## Effective electron mass, effective hole mass and lattice parameter a of crystals of space group P3m1 that contain antimony

This table holds calculated values of effective electron mass, effective hole mass and lattice parameter a for 6 crystals of space group P3m1 that contain antimony. The calculations used PBEsol and were run in SIESTA.

| crystal | electron mass (mₑ) | hole mass (mₑ) | a (Å) |
|---|---|---|---|
| InAlSb2 | 0.04 | 0.081 | 4.49 |
| Al2GaSb3 | 0.05 | 0.110 | 4.36 |
| Al5InSb4As2 | 0.06 | 0.135 | 4.32 |
| AlGaSbAs | 0.10 | 0.120 | 4.18 |
| Al2SbAs | 0.10 | 0.233 | 4.19 |
| AlBSbAs | 0.25 | 0.246 | 3.84 |

At the top of the lattice parameter a range stands InAlSb2 with 4.49 Å. At the bottom stands AlBSbAs with 3.84 Å. The table shows a tendency for the effective electron mass to drop as the lattice parameter a rises.